Calculations with PBEsol, run in VASP 6.6.1, provide the mean nearest-neighbour distance and density of the 11 crystals of four elements in the table below. The formula alone fixes the mean atomic mass, so this column does not depend on the calculations.

| crystal | mean nearest-neighbour distance (Å) | density (g/cm³) | mean atomic mass (u) |
|---|---|---|---|
| NiPd3Pt2Si3 (Pm) | 2.40 | 11.48 | 94.71 |
| Sn2TeSeS2 (Pm) | 2.67 | 5.44 | 84.69 |
| Ti2CoPtSi4 (Pm) | 2.41 | 6.88 | 57.76 |
| Li2GePbS4 (I-42m) | 2.38 | 4.33 | 52.74 |
| Au2SnPbTe4 (I-4) | 2.78 | 7.28 | 153.78 |
| Hf2TiMoO8 (Cm) | 1.93 | 6.51 | 52.40 |
| Zr4Ti4ZnAg3 (I4mm) | 2.81 | 7.15 | 78.78 |
| Zr2HfTiN4 (P2/m) | 2.21 | 8.69 | 58.10 |
| Ni2Pt2Si3Ge (I4mm) | 2.38 | 10.38 | 83.05 |
| Ni2PtSi3Ge3 (Amm2) | 2.44 | 7.73 | 68.29 |
| KYTi2O6 (I-42m) | 2.06 | 4.70 | 31.97 |

As a rule, the mean nearest-neighbour distance is larger where the mean atomic mass is higher. NiPd3Pt2Si3 runs against this tendency: its mean atomic mass is higher than that of Zr4Ti4ZnAg3 (94.71 u against 78.78 u), yet its mean nearest-neighbour distance is smaller (2.40 Å against 2.81 Å). Of all entries, Zr4Ti4ZnAg3 has the largest mean nearest-neighbour distance, at 2.81 Å, and Hf2TiMoO8 the smallest mean nearest-neighbour distance, at 1.93 Å.